We calculate the density, formation energy and lattice parameter a of 8 crystals of space group Fmm2 that contain fluorine. We use PBE and run the calculations in VASP. The table below shows the results. Mean atomic mass is a property of the formula. It is not an output of the calculations.

| crystal | mean atomic mass (u) | density (g/cm³) | formation energy (eV/atom) | a (Å) |
|---|---|---|---|---|
| KNaPdF4 | 34.9 | 3.5 | −2.017 | 6.13 |
| Ca2Ru2N3F3 | 38.1 | 3.5 | −1.267 | 7.54 |
| Sr2Ru2N3F3 | 47.6 | 4.3 | −1.309 | 7.68 |
| Ba2Ru2N3F3 | 57.6 | 4.9 | −1.379 | 7.75 |
| Ba2Rh2N3F3 | 57.9 | 5.0 | −1.245 | 7.88 |
| Cd3BrCl3F2 | 62.4 | 3.5 | −1.323 | 8.61 |
| Cd3Br3ClF2 | 72.3 | 3.9 | −1.268 | 8.62 |
| Ba2Ir2N3F3 | 75.8 | 6.3 | −1.293 | 7.88 |

The mean atomic mass and the lattice parameter a tend to rise together. A higher mean atomic mass usually goes with a larger lattice parameter a. Cd3BrCl3F2 has a mean atomic mass of 62.4 u and a lattice parameter a of 8.61 Å. Ba2Ir2N3F3 has a higher mean atomic mass, 75.8 u. Its lattice parameter a, 7.88 Å, is nonetheless smaller. This pair goes against the trend. Follow one element down its group: Ca2Ru2N3F3 7.54 Å, Sr2Ru2N3F3 7.68 Å, Ba2Ru2N3F3 7.75 Å. The lattice parameter a rises at each step.